For 14 crystals of space group C2/c that contain oxygen, we calculated the band gap, volume per atom and effective electron mass with r2SCAN as implemented in VASP 6.6.1. The mean atomic mass follows from the formula alone and does not come from the calculations.

| crystal | band gap (eV) | volume per atom (Å³) | mean atomic mass (u) | electron mass (mₑ) |
|---|---|---|---|---|
| CaPb2O5 | 0.800 | 15.49 | 67 | 0.24 |
| NaSbO2 | 1.719 | 15.29 | 44 | 0.40 |
| LuAlSi2O7 | 5.073 | 11.30 | 34 | 0.45 |
| CaMgSi2O6 | 5.933 | 10.98 | 22 | 0.45 |
| BaCaPdO3 | 0.432 | 15.52 | 55 | 0.45 |
| Si2GeO6 | 4.493 | 10.86 | 25 | 0.52 |
| BaSrZrHfO6 | 4.129 | 14.24 | 59 | 0.58 |
| Li2PbO2 | 2.845 | 14.28 | 51 | 0.66 |
| NbPO5 | 3.362 | 12.70 | 29 | 0.90 |
| CO2 | 7.693 | 7.68 | 15 | 0.97 |
| CsLuC2O6 | 5.014 | 15.23 | 43 | 1.06 |
| VAg3O4 | 1.140 | 14.45 | 55 | 1.40 |
| CdSi2SnO6 | 3.412 | 12.86 | 38 | 1.67 |
| LuScSi2O7 | 4.994 | 12.10 | 35 | 2.90 |

CO2 shows the largest band gap, 7.693 eV. At the other end, BaCaPdO3 has the smallest band gap, 0.432 eV. A larger band gap generally goes with a smaller volume per atom, although not in every case. The tendency does not hold for CsLuC2O6 and NbPO5. Although CsLuC2O6 has a larger band gap, 5.014 eV compared with 3.362 eV, its volume per atom of 15.23 Å³ is larger than the 12.70 Å³ of NbPO5. Despite a similar band gap, 5.073 eV for LuAlSi2O7 and 5.014 eV for CsLuC2O6, the two crystals differ clearly in volume per atom: 11.30 Å³ against 15.23 Å³.

Calculations of this kind do not show whether all of these crystals can be made. Some of them exist only on paper.